Point defects in crystals that contain zinc and their maximum gap near the Fermi level and change in volume per atom

For 11 point defects in crystals that contain zinc we compute the maximum gap near the Fermi level and change in volume per atom with HSE06, using the unnamed code, and collect the results in the table below.

```
crystal     crystal structure                      defect  max. gap near the Fermi level (eV)  change in volume (%)
TiZnO3                    R3c  Zr-doped, cell of 40 atoms                               4.697                   1.9
ZnAl2O4                spinel                    12.5% Se                               3.738                   1.9
ZnGeO3                    R3c  Cd-doped, cell of 40 atoms                               3.563                   1.3
Mg2ZnSe2S              Cmc2_1  Hg-doped, cell of 48 atoms                               3.303                   1.0
ZnSnO3                    R-3  Ge-doped, cell of 40 atoms                               1.877                   2.1
Zn3Al2Se6                  R3                    8.33% In                               1.865                   2.1
ZnS                    P6_3mc                    6.25% Sn                               1.562                   3.4
ZnCd6Se3S4                R3m  As-doped, cell of 42 atoms                               1.338                   0.6
ZnGeN2                 Pna2_1  Si-doped, cell of 32 atoms                               1.287                   4.6
Cu2ZnSnSe4                I-4  Li-doped, cell of 40 atoms                               0.871                  -1.5
ZnSnP2                  I-42d                    12.5% Br                               0.650                   4.7
```

Knowing the maximum gap near the Fermi level of a crystal in this table tells little about its change in volume per atom.